Below are 6 crystals that contain gallium with their shear modulus, elastic constant C33, effective electron mass and density, each calculated with PBEsol using the unnamed code.

```
crystal             shear modulus (GPa)  C33 (GPa)  electron mass (mₑ)  density (g/cm³)
Ga2GeS (I-42d)                     34.6         96               0.056            4.625
GaInO3 (R3)                        71.4        208               0.192            6.675
Sc2Ga5InN8 (P-42m)                 67.2        229               0.239            5.512
Lu2GaInO6 (P-6m2)                  66.4        233               0.323            8.185
LuGaIn2O6 (P-6m2)                  56.1        243               0.210            7.420
YSc2Ga2N5 (R-3m)                   90.0        396               0.392            5.837
```

On the whole, a higher elastic constant C33 goes with a larger effective electron mass, but not in every case. Compare LuGaIn2O6 and Sc2Ga5InN8. The elastic constant C33 is higher for LuGaIn2O6 (243 GPa against 229 GPa), but the effective electron mass of LuGaIn2O6 is smaller (0.210 mₑ against 0.239 mₑ), contrary to the trend. The elastic constant C33 spans from 96 GPa for Ga2GeS to 396 GPa for YSc2Ga2N5.